Comparing density and volume per atom in crystals that contain titanium

Each row of the table is one of 9 crystals that contain titanium, and the columns give the density and volume per atom. These numbers were not measured but calculated, with r2SCAN in VASP 6.6.1.

<table>
<tr><th>crystal</th><th>structure</th><th>density (g/cm³)</th><th>volume per atom (Å³)</th></tr>
<tr><td>TiTaAl5W</td><td>P4/mmm</td><td>7.2</td><td>15.75</td></tr>
<tr><td>TiTaAl5Mo</td><td>P4/mmm</td><td>6.1</td><td>15.71</td></tr>
<tr><td>HfTi2WO8</td><td>Pm</td><td>7.2</td><td>11.20</td></tr>
<tr><td>ZrTiNb2Si4</td><td>Pm</td><td>5.8</td><td>15.72</td></tr>
<tr><td>HfTiTa2N4</td><td>P2/m</td><td>12.6</td><td>10.61</td></tr>
<tr><td>ZrTiSiGe</td><td>Pmm2</td><td>5.8</td><td>17.15</td></tr>
<tr><td>ZrHfTiN3</td><td>P2/m</td><td>9.0</td><td>11.07</td></tr>
<tr><td>ZrTiTaNiSi4</td><td>Pm</td><td>6.6</td><td>15.51</td></tr>
<tr><td>Ti2TaCo3</td><td>Cm</td><td>9.4</td><td>13.39</td></tr>
</table>

Comparing any two crystals in the table, the one with the higher density will usually have the smaller volume per atom. This is a general pattern rather than a rule without exceptions. We can see an exception when we compare TiTaAl5W with TiTaAl5Mo. TiTaAl5W has the higher density (7.2 g/cm³ against 6.1 g/cm³), and yet its volume per atom of 15.75 Å³ is larger than the 15.71 Å³ of TiTaAl5Mo.

At first it may seem odd that TiTaAl5W is denser than TiTaAl5Mo while having the larger volume per atom. The explanation lies in the atoms themselves: in TiTaAl5W they are heavier on average, 68.4 u against 57.5 u. Since density is mean atomic mass over volume per atom, this is enough to make TiTaAl5W the denser crystal. The 3 crystals that contain hafnium have a mean volume per atom of 10.96 Å³, while the rest have a mean of 15.54 Å³. Among these crystals, the volume per atom is largest for ZrTiSiGe, where it reaches 17.15 Å³. It is smallest for HfTiTa2N4, at 10.61 Å³.